Computed distance to the site's neighbours, change in volume per atom and substitution energy across point defects in crystals that contain tin

Calculations with PBE in the unnamed plane-wave code gave the distance to the site's neighbours, change in volume per atom and substitution energy of 7 point defects in crystals that contain tin, which are listed here.

| crystal | crystal structure | defect | mean distance to neighbours (Å) | change in volume (%) | substitution energy (eV) |
|---|---|---|---|---|---|
| Na2CoSnO4 | C2/m | Al-doped, cell of 32 atoms | 2.000 | -0.8 | -4.280 |
| Si2GeSnC2 | P3m1 | N-doped, cell of 36 atoms | 1.826 | 0.2 | -0.142 |
| Si5Ge3Sn6 | Cm | Al-doped, cell of 28 atoms | 2.651 | -1.7 | 0.041 |
| SnS2 | Fd-3m | In-doped, cell of 24 atoms | 2.655 | 0.4 | 0.758 |
| CdCu2SnS4 | I-42m | P-doped, cell of 32 atoms | 2.382 | 0.0 | 1.054 |
| Zr2SnC | P6_3/mmc | Cl-doped, cell of 32 atoms | 2.505 | 1.6 | 1.647 |
| HfSnO4 | I4_1/amd | Sb-doped, cell of 24 atoms | 2.310 | 1.4 | 7.292 |

Of the crystals listed, Sb-doped HfSnO4 has the highest substitution energy (7.292 eV) and Al-doped Na2CoSnO4 the lowest substitution energy (-4.280 eV). As a rule, though with exceptions, the crystals with a larger change in volume per atom also have a higher substitution energy. The tendency does not hold for Al-doped Na2CoSnO4 and Al-doped Si5Ge3Sn6. Although Al-doped Na2CoSnO4 has the larger change in volume per atom, -0.8 % compared with -1.7 %, its substitution energy of -4.280 eV is lower than the 0.041 eV of Al-doped Si5Ge3Sn6. Only neutral defects are treated, and atoms removed or added are taken from or given to the pure elements.